The table lists 6 crystals that contain indium with their Fermi velocity and mean nearest-neighbour distance. All values were calculated with revPBE in Quantum ESPRESSO 7.5.

```
crystal,structure,mean Fermi velocity (×10⁵ m/s),mean nearest-neighbour distance (Å)
InBi,NiAs type,7.7,3.1911
InAg3,Cu3Au type,11.6,3.0342
InPt3,Cu3Au type,3.8,2.8728
InBi,P4/nmm,6.4,3.1723
Li2InPd,F-43m,8.6,2.7998
In2Tl,P6/mmm,9.7,3.2620
```

No clear link between the mean nearest-neighbour distance and the Fermi velocity appears in these results. At the top of the range in mean nearest-neighbour distance is In2Tl, with 3.2620 Å. At the bottom is Li2InPd, with 2.7998 Å.